Work function and density of states near the Fermi level across films with (0001) faces that contain lithium

Calculations with PBEsol in Quantum ESPRESSO supplied the work function and density of states near the Fermi level for the 12 films with (0001) faces that contain lithium listed here.

```
crystal         crystal structure                     film  work function (eV)  DOS within 0.2 eV of the Fermi level (states/eV per atom)
Li(0001)                        –  15 Å, Li at the surface                 3.3                                                      0.521
RbLi2Sn9(0001)                  –   8 Å, Li at the surface                 3.4                                                      0.355
LiAgAu(0001)                    –  14 Å, Li at the surface                 3.7                                                      0.364
Li2Mn(0001)                     –  15 Å, Mn at the surface                 3.7                                                      0.684
LiSc(0001)                      –  10 Å, Sc at the surface                 3.8                                                      1.376
Li2Mg(0001)                     –  15 Å, Mg at the surface                 3.9                                                      0.527
LiAg(0001)                      –  10 Å, Ag at the surface                 4.1                                                      0.362
Li2Ag(0001)                     –  15 Å, Ag at the surface                 4.1                                                      0.380
Li3Al2(0001)                 R-3m                   14.0 Å                 4.2                                                      0.435
LiAu2Hg(0001)                   –   7 Å, Au at the surface                 4.4                                                      0.350
LiAu(0001)                      –  10 Å, Au at the surface                 4.6                                                      0.337
LiFe6Ge4(0001)               R-3m                   12.7 Å                 4.9                                                      0.784
```

Among these crystals, LiSc(0001) has the highest density of states near the Fermi level, at 1.376 states/eV per atom, and LiAu(0001) the lowest, at 0.337 states/eV per atom. Within this set, work function and density of states near the Fermi level vary without an evident link.